Here are 6 point defects in crystals that contain carbon, each with its outward shift of the neighbours, maximum shift of a host atom, defect formation energy and gap between filled and empty levels as calculated using LDA in the unnamed code.

```
crystal,crystal structure,defect,mean outward shift of neighbours (Å),max. shift of a host atom (Å),defect formation energy (eV),gap between filled and empty levels (eV)
SiSn3C4,P-43m,"C vacancy, cell of 31 atoms",0.0,0.2,1.564,0.00
Al4C3,R-3m,"C vacancy (5-fold site), cell of 27 atoms",0.0,0.3,2.854,0.00
Si7SnC8,F-43m,"C vacancy (next to 3 Si and 1 Sn), cell of 31 atoms",0.0,0.5,2.169,0.00
K2PdC2,P-3m1,"C vacancy, cell of 29 atoms",-0.7,0.8,3.613,0.23
CaCN2,R-3m,"C vacancy, cell of 51 atoms",-0.6,0.6,3.276,0.89
Si3SnC4,P-43m,"Si-on-C antisite, cell of 64 atoms",0.3,0.3,2.928,1.01
```

The gap between filled and empty levels and the defect formation energy move together for most of these crystals, a larger gap between filled and empty levels generally coming with a higher defect formation energy. The comparison of the Si-on-C antisite in Si3SnC4 with the C vacancy in K2PdC2 goes against the trend. With 1.01 eV to 0.23 eV, the Si-on-C antisite in Si3SnC4 has the larger gap between filled and empty levels, but with 2.928 eV to 3.613 eV, its defect formation energy is the lower of the two.

Each defect carries no charge, and its energy assumes that atoms are exchanged with the pure elements.